## Results for crystals that contain fluorine: Poisson's ratio and shear modulus

This table lists the Poisson's ratio and shear modulus of 10 crystals that contain fluorine, calculated with SevenNet-0 in SevenNet.

| crystal | Poisson's ratio | shear modulus (GPa) |
|---|---|---|
| GdCN2F (Cmcm) | 0.3080 | 38.1 |
| Rb3NaMg4F12 (Im-3m) | 0.2561 | 37.8 |
| Ca3PF3 (Pm-3m) | 0.2665 | 31.3 |
| Sr2NF (R-3m) | 0.2959 | 26.3 |
| FeTeO4F (C2/c) | 0.2591 | 25.5 |
| Sr2ClF3 (R3m) | 0.2968 | 19.8 |
| Rb2CdHgF6 (Fm-3m) | 0.3536 | 16.4 |
| Li4FeF7 (F-43m) | 0.3689 | 13.5 |
| Pb2ClF3 (R3m) | 0.3345 | 13.2 |
| KTlSnF6 (P3m1) | 0.3338 | 8.9 |

The Poisson's ratio ranges from 0.2561 for Rb3NaMg4F12 up to 0.3689 for Li4FeF7. There is a general tendency here: the Poisson's ratio is mostly lower where the shear modulus is higher. Compare GdCN2F with FeTeO4F. Although the shear modulus of GdCN2F is higher (38.1 GPa against 25.5 GPa), its Poisson's ratio is higher, at 0.3080 against 0.2591. Rb2CdHgF6 breaks the pattern too when set against KTlSnF6. Its shear modulus is higher (16.4 GPa compared with 8.9 GPa), but the Poisson's ratio of Rb2CdHgF6 (0.3536) is higher than that of KTlSnF6 (0.3338).